## Densities of states near the Fermi level for a set of crystals that contain titanium

For this report I calculated the densities of states near the Fermi level of 16 crystals that contain titanium, using rSCAN in VASP, and the results are gathered in the table below. The crystal structures had already been relaxed with PBEsol before these calculations were done. It should be said that the mean atomic mass is taken from the formula and is not an output of the calculations.

```json
[
  {"crystal": "TiFeO3 (R3c)", "DOS within 0.2 eV of the Fermi level (states/eV per atom)": 0.142, "mean atomic mass (u)": 30},
  {"crystal": "ScTiAl2O6 (P-3m1)", "DOS within 0.2 eV of the Fermi level (states/eV per atom)": 0.161, "mean atomic mass (u)": 24},
  {"crystal": "BaSrTiNbO6 (P4mm)", "DOS within 0.2 eV of the Fermi level (states/eV per atom)": 0.201, "mean atomic mass (u)": 46},
  {"crystal": "HfTi2PbO6 (P4/mmm)", "DOS within 0.2 eV of the Fermi level (states/eV per atom)": 0.264, "mean atomic mass (u)": 58},
  {"crystal": "TiTa2C3 (I4/mmm)", "DOS within 0.2 eV of the Fermi level (states/eV per atom)": 0.297, "mean atomic mass (u)": 74},
  {"crystal": "Ti2SnB (P6_3/mmc)", "DOS within 0.2 eV of the Fermi level (states/eV per atom)": 0.331, "mean atomic mass (u)": 56},
  {"crystal": "TiVSi2Ge2 (F222)", "DOS within 0.2 eV of the Fermi level (states/eV per atom)": 0.339, "mean atomic mass (u)": 50},
  {"crystal": "HfTi2C2 (P6_3/mmc)", "DOS within 0.2 eV of the Fermi level (states/eV per atom)": 0.368, "mean atomic mass (u)": 60},
  {"crystal": "HfTi2CrN4 (Pmmm)", "DOS within 0.2 eV of the Fermi level (states/eV per atom)": 0.390, "mean atomic mass (u)": 48},
  {"crystal": "HfTi3N4 (P4/mmm)", "DOS within 0.2 eV of the Fermi level (states/eV per atom)": 0.393, "mean atomic mass (u)": 47},
  {"crystal": "ZrTi3Si4 (Pmm2)", "DOS within 0.2 eV of the Fermi level (states/eV per atom)": 0.441, "mean atomic mass (u)": 43},
  {"crystal": "BaHfTi2O6 (P4/mmm)", "DOS within 0.2 eV of the Fermi level (states/eV per atom)": 0.462, "mean atomic mass (u)": 51},
  {"crystal": "Ti4Si3Ge (P2/m)", "DOS within 0.2 eV of the Fermi level (states/eV per atom)": 0.477, "mean atomic mass (u)": 44},
  {"crystal": "TiNbO4 (Cmmm)", "DOS within 0.2 eV of the Fermi level (states/eV per atom)": 0.554, "mean atomic mass (u)": 34},
  {"crystal": "TiCo (CsCl type)", "DOS within 0.2 eV of the Fermi level (states/eV per atom)": 0.624, "mean atomic mass (u)": 53},
  {"crystal": "TiCo (R-3m)", "DOS within 0.2 eV of the Fermi level (states/eV per atom)": 0.934, "mean atomic mass (u)": 53}
]
```

Of the crystals in the table, TiCo (R-3m) has the highest density of states near the Fermi level (0.934 states/eV per atom) and TiFeO3 has the lowest density of states near the Fermi level (0.142 states/eV per atom). No clear trend links the mean atomic mass to the density of states near the Fermi level in this set of results.

This type of calculation does not establish that every crystal listed can be made. Some of them exist only on paper.